Formation energy, volume per atom and density of crystals that contain carbon

Below are formation energy, volume per atom and density for 12 crystals that contain carbon. All numbers come from LDA calculations run in SIESTA.

```
crystal     structure  formation energy (eV/atom)  volume per atom (Å³)  density (g/cm³)
MgGeSeC           R3m                      0.3663                 19.26             4.05
Zr2CN          P4/mmm                     -1.7476                 12.10             7.15
Zr2CN            R-3m                     -1.7463                 12.14             7.13
Si2GeSnC           Cm                      0.3922                 18.01             4.78
CrW2CN2          Amm2                     -0.6534                  9.32            13.65
Hf2TaWC4         C2/m                     -0.7634                 11.07            14.43
Si4Ge2PbC3       Imm2                      0.2738                 15.87             5.24
Ti2C            Fd-3m                     -0.7511                 12.75             4.68
ZrSiC2           P3m1                     -0.0566                 13.01             4.57
Ge2SnC3          P3m1                      0.7021                 13.47             6.16
WC           wurtzite                      0.4538                 12.23            13.30
Ta3NbC4          Pmmm                     -0.7207                 10.82            13.11
```

Broadly, where the density is higher, the volume per atom is smaller. Compare Si2GeSnC with ZrSiC2. The density of Si2GeSnC is 4.78 g/cm³, that of ZrSiC2 4.57 g/cm³, and yet the volume per atom of Si2GeSnC (18.01 Å³) is larger than that of ZrSiC2 (13.01 Å³). Heavier atoms on average (51.90 u against 35.83 u) make Si2GeSnC denser than ZrSiC2, even though each atom in Si2GeSnC takes up more room. That follows from density being mean atomic mass divided by volume per atom. Here too the tendency breaks down. With 5.24 g/cm³, Si4Ge2PbC3 has a higher density than Ti2C (4.68 g/cm³). Its volume per atom of 15.87 Å³ is nonetheless larger than the 12.75 Å³ found for Ti2C. Mean atomic mass of Si4Ge2PbC3 is 50.08 u, against 35.91 u for Ti2C. That is why Si4Ge2PbC3 is the denser of the two even with more room per atom. Density is mean atomic mass over volume per atom.